Crystals of space group Pm-3m: computed volume per atom and density

We calculated volume per atom and density for 19 crystals of space group Pm-3m with LDA in the unnamed plane-wave code, and the results are collected in the table below. Unlike the other columns, mean atomic mass follows from the chemical formula alone.

| crystal | volume per atom (Å³) | mean atomic mass (u) | density (g/cm³) |
|---|---|---|---|
| Bi | 32.7 | 208.98 | 10.62 |
| Sc | 23.0 | 44.96 | 3.24 |
| Al | 19.3 | 26.98 | 2.32 |
| Hf | 22.5 | 178.49 | 13.16 |
| Nb | 18.8 | 92.91 | 8.19 |
| Na | 35.7 | 22.99 | 1.07 |
| I | 37.4 | 126.90 | 5.64 |
| Y | 30.7 | 88.91 | 4.81 |
| Ca | 38.2 | 40.08 | 1.74 |
| F | 9.1 | 19.00 | 3.48 |
| Se | 21.3 | 78.97 | 6.15 |
| Te | 30.7 | 127.60 | 6.89 |
| W3N4 | 10.3 | 86.79 | 14.06 |
| Cu | 12.6 | 63.55 | 8.38 |
| W | 17.4 | 183.84 | 17.51 |
| Ru | 15.0 | 101.07 | 11.21 |
| Ag | 18.5 | 107.87 | 9.66 |
| Ir | 16.1 | 192.22 | 19.79 |
| Be | 9.8 | 9.01 | 1.52 |

In most cases a higher mean atomic mass goes along with a higher density. The trend breaks for Te and W3N4. With 127.60 u against 86.79 u, the mean atomic mass of Te is higher, while its density of 6.89 g/cm³ is lower than the 14.06 g/cm³ of W3N4. Why is Te less dense than W3N4 despite its heavier atoms? Each atom occupies more space, 30.7 Å³ compared with 10.3 Å³, and that outweighs the extra mass. A further case is I. With 126.90 u, it has the higher mean atomic mass compared with 63.55 u for Cu, yet its density of 5.64 g/cm³ is lower than the 8.38 g/cm³ found for Cu. I has the heavier atoms, yet it is the less dense of the two. The reason is that its atoms take up more room, 37.4 Å³ per atom against 12.6 Å³ for Cu. For density, the range runs from 1.07 g/cm³ for Na up to 19.79 g/cm³ for Ir.